We calculated the density and lattice parameter a of 6 crystals with the antifluorite structure with PBEsol+D3(BJ)+ATM, using GPAW. The table shows the results. The mean atomic mass was not calculated with the method above. It follows from the chemical formula.

```
crystal	density (g/cm³)	mean atomic mass (u)	a (Å)
Li2S	1.8	15.3	5.56
Na2S	2.0	26.0	6.40
Li2Se	3.1	31.0	5.85
Al2Cu	4.3	39.2	5.68
Al2Pt	8.2	83.0	5.86
In2Au	10.5	142.2	6.45
```

The ranking by density and the ranking by mean atomic mass are identical for all crystals in the table.